We calculate the Young's modulus, Drude plasma energy and Poisson's ratio of 7 crystals of space group Amm2 with PBEsol in VASP 6.6.1 and collect the values in the table below. The mean atomic mass does not come from the calculations. It follows from the formula.

```
crystal  Young's modulus (GPa)  Drude plasma energy (eV)  Poisson's ratio  mean atomic mass (u)
Nb2WCN2                  595.7                       1.7             0.22                    68
TiNbSi4                  251.3                       3.9             0.23                    42
Nb2VCN2                  491.1                       3.3             0.24                    46
Nb3CN2                   409.9                       3.5             0.27                    53
HfTi3N2                  299.5                       3.8             0.27                    58
La2InSi                   73.0                       2.7             0.29                   105
La2AlSi                   61.8                       3.1             0.32                    83
```

Of all entries, TiNbSi4 reaches the highest Drude plasma energy (3.9 eV), while Nb2WCN2 stays at the lowest (1.7 eV). Crystals with a higher Drude plasma energy mostly have a lower mean atomic mass. HfTi3N2 breaks the pattern relative to Nb2VCN2. Its Drude plasma energy is higher (3.8 eV against 3.3 eV), and still its mean atomic mass is higher (58 u against 46 u).